This table contains density, volume per atom and density of states near the Fermi level of 7 crystals that contain gold. The values come from PBE calculations run in SIESTA 5.4.2.

| crystal | density (g/cm³) | volume per atom (Å³) | DOS within 0.2 eV of the Fermi level (states/eV per atom) |
|---|---|---|---|
| AgAu3 (Pmmn) | 15.83 | 18.32 | 0.32 |
| InAu3 (Pmmn) | 15.15 | 19.33 | 0.32 |
| Ag3Au (P6_3/mmc) | 12.18 | 17.74 | 0.29 |
| AuBi2 (fluorite) | 11.32 | 30.08 | 0.28 |
| Au3PdSn4 (P2/m) | 10.45 | 23.28 | 0.34 |
| MgAgAuSn (F-43m) | 9.24 | 20.12 | 0.34 |
| Ca2Au2Pb (P4/mbm) | 8.76 | 25.84 | 0.41 |

The data show a tendency for density to decrease as density of states near the Fermi level increases: entries with a higher density of states near the Fermi level mostly have a lower density. Compared with AuBi2, AgAu3 has a higher density of states near the Fermi level (0.32 states/eV per atom against 0.28 states/eV per atom) but a higher density (15.83 g/cm³ against 11.32 g/cm³), contrary to the tendency. The highest density in the table belongs to AgAu3 (15.83 g/cm³), the lowest to Ca2Au2Pb (8.76 g/cm³). With PBE, volumes are usually slightly overestimated and densities correspondingly slightly underestimated.